**Lattice parameter a and density of crystals of the CsCl type from calculation**

The table below collects the calculated lattice parameter a and density of 16 crystals of the CsCl type, obtained with PBE in VASP 6.6.1.

```
crystal  a (Å)  density (g/cm³)
MgBe      3.08              1.9
TiSi      3.11              4.2
BaH       3.61              4.9
SrCd      4.08              4.9
BaTe      4.26              5.7
AlFe      2.87              5.8
ZrF       3.11              6.1
VI        3.64              6.1
TiSe      3.21              6.4
TiFe      2.95              6.7
TlBr      4.05              7.1
YTl       3.80              8.9
BiO       3.22             11.2
HfPd      3.32             12.9
HfRu      3.24             13.6
WSb       3.33             13.7
```

Across these crystals, the density does not follow the lattice parameter a in any evident way. Among the 3 crystals that contain titanium, the mean lattice parameter a is 3.09 Å, compared with 3.51 Å for the remaining ones. Similar in lattice parameter a (3.21 Å and 3.24 Å), the crystals TiSe and HfRu nonetheless differ markedly in density, at 6.4 g/cm³ and 13.6 g/cm³.